The mean nearest-neighbour distance and work function shown for these 10 films with (0001) faces are calculated values, obtained with PBE in VASP 6.6.1.

| crystal | crystal structure | film | mean nearest-neighbour distance (Å) | work function (eV) |
|---|---|---|---|---|
| Sc(0001) | hcp | 20.6 Å | 3.1849 | 3.5 |
| Zr(0001) | P6/mmm | 11.5 Å | 2.9918 | 3.3 |
| AgAuPt2(0001) | – | 7 Å, Pt at the surface | 2.8643 | 5.7 |
| Zn(0001) | hcp | 9.8 Å | 2.6634 | 4.1 |
| Cu(0001) | P6_3/mmc | 14.7 Å | 2.5577 | 4.8 |
| LuSc(0001) | – | 11 Å, Sc at the surface | 3.2381 | 3.2 |
| Ca2La(0001) | – | 9 Å, Ca at the surface | 3.7698 | 2.8 |
| PtRu(0001) | – | 9 Å, Pt at the surface | 2.6332 | 5.4 |
| In2Ag(0001) | – | 7 Å, In at the surface | 2.9167 | 3.7 |
| Rh3Mo(0001) | P6_3/mmc | 8.7 Å | 2.6039 | 5.1 |

No other crystal in the table reaches the work function of AgAuPt2(0001), 5.7 eV, and none falls below that of Ca2La(0001), 2.8 eV. Sorting the table by work function reveals a broad trend: crystals with a larger work function mostly have a smaller mean nearest-neighbour distance. One pair that goes against it is AgAuPt2(0001) and Cu(0001). Although AgAuPt2(0001) has the larger work function, 5.7 eV compared with 4.8 eV, its mean nearest-neighbour distance of 2.8643 Å is larger than the 2.5577 Å of Cu(0001).